### Calculated densities of states near the Fermi level of crystals of space group I4/mmm

Calculations with PBEsol+SOC in VASP give the densities of states near the Fermi level of the 17 crystals of space group I4/mmm listed in the table below. The structures used here are not relaxed with the present method but had been relaxed earlier with r2SCAN. The mean atomic mass needs no calculation of this kind, since the formula determines it.

| crystal | DOS within 0.2 eV of the Fermi level (states/eV per atom) | mean atomic mass (u) |
|---|---|---|
| VPb2O4 | 0.311 | 76 |
| Sc2Ga4FeGe2 | 0.392 | 63 |
| Sc2Al4FeGe2 | 0.431 | 44 |
| Sc2Zn4FeGe2 | 0.454 | 61 |
| Nb3Cu4 | 0.698 | 76 |
| Ta3Cu4 | 0.737 | 114 |
| Ti3Al4 | 0.793 | 36 |
| NbRu2 | 0.813 | 98 |
| FeCo4Ni4 | 1.043 | 58 |
| LiPt8 | 1.047 | 174 |
| VPt8 | 1.064 | 179 |
| MnCo5Pd2 | 1.065 | 70 |
| Ti3Ru4 | 1.102 | 78 |
| MnCo5Ni2 | 1.198 | 58 |
| Ru2W | 1.229 | 129 |
| Ru2Mo | 1.285 | 99 |
| LiNi8 | 1.569 | 53 |

One looks in vain here for a clear link between the mean atomic mass and the density of states near the Fermi level.